A table of minimum direct gap and density for crystals that contain potassium

Calculations with r2SCAN in GPAW supply the minimum direct gap and density of 9 crystals that contain potassium, which the following table sets side by side.

| crystal | minimum direct gap (eV) | density (g/cm³) |
|---|---|---|
| K3InF6 (Fm-3m) | 6.33 | 3.11 |
| K2S (antifluorite) | 2.98 | 1.82 |
| KNbO3 (cubic perovskite) | 2.65 | 4.72 |
| KBaTiNbO6 (F-43m) | 2.03 | 5.37 |
| K5NaSe3 (P-62m) | 1.64 | 2.32 |
| KCdGeO3F (P-6m2) | 1.55 | 4.04 |
| K4CdP2 (R-3m) | 1.28 | 2.19 |
| K4CdSb2 (R-3m) | 1.23 | 2.73 |
| KMnBi (P4/nmm) | 0.93 | 5.38 |

The highest density belongs to KMnBi (5.38 g/cm³) and the lowest to K2S (1.82 g/cm³). Knowing the minimum direct gap of a crystal here tells us little about its density. Among the crystals, 3 contain oxygen. Their mean density is 4.71 g/cm³, against 2.92 g/cm³ for all the others.